Below are 11 crystals of space group R3m that contain phosphorus with their minimum optical phonon frequency and bulk modulus, all calculated with LDA using CP2K 2026.2.

| crystal | min. optical phonon at Γ (cm⁻¹) | bulk modulus (GPa) |
|---|---|---|
| B2PN | 300.4 | 229 |
| GaBP2 | 127.3 | 116 |
| AlGaPN | 119.6 | 115 |
| AlAsPN | 121.0 | 96 |
| InBP2 | 86.6 | 91 |
| InBAsP | 69.7 | 87 |
| AlSbPN | 114.4 | 86 |
| In2AsP | 46.7 | 64 |
| ZrTiPTe2 | 77.5 | 54 |
| AlIn3Sb3P | 42.2 | 53 |
| BiPTe2S | 38.8 | 42 |

As a tendency, the minimum optical phonon frequency is higher where the bulk modulus is higher. An exception: AlGaPN has a higher bulk modulus than AlAsPN (115 GPa against 96 GPa), and still its minimum optical phonon frequency of 119.6 cm⁻¹ is lower than that of AlAsPN, 121.0 cm⁻¹. Split the table: 4 crystals contain nitrogen, with a mean bulk modulus of 132 GPa. The others average 72 GPa. The highest bulk modulus belongs to B2PN, at 229 GPa, and the lowest bulk modulus to BiPTe2S, at 42 GPa.